Table: bulk modulus, density and shear modulus of crystals of space group P-3m1

This table holds the calculated bulk modulus, density and shear modulus of 9 crystals of space group P-3m1. The calculations were done in the unnamed code at the r2SCAN level.

| crystal | bulk modulus (GPa) | density (g/cm³) | shear modulus (GPa) |
|---|---|---|---|
| Y2S3 | 71.9 | 3.9 | 16.64 |
| MgCdS2 | 79.8 | 4.4 | 29.95 |
| TaNbC | 253.0 | 11.3 | 132.38 |
| TaVC2 | 295.3 | 10.0 | 185.30 |
| Nb4W5 | 249.0 | 14.3 | 92.42 |
| AlAg | 99.2 | 6.8 | 29.52 |
| ZnNiSn2 | 85.0 | 7.9 | 39.79 |
| BaSrLi2Bi2 | 30.2 | 5.8 | 24.37 |
| Rb2PdC2 | 34.5 | 3.8 | 14.26 |

On the whole, a higher shear modulus tends to come with a higher bulk modulus. This does not hold for MgCdS2 and AlAg. The shear modulus of MgCdS2 is higher (29.95 GPa against 29.52 GPa), but its bulk modulus of 79.8 GPa is lower than the 99.2 GPa of AlAg.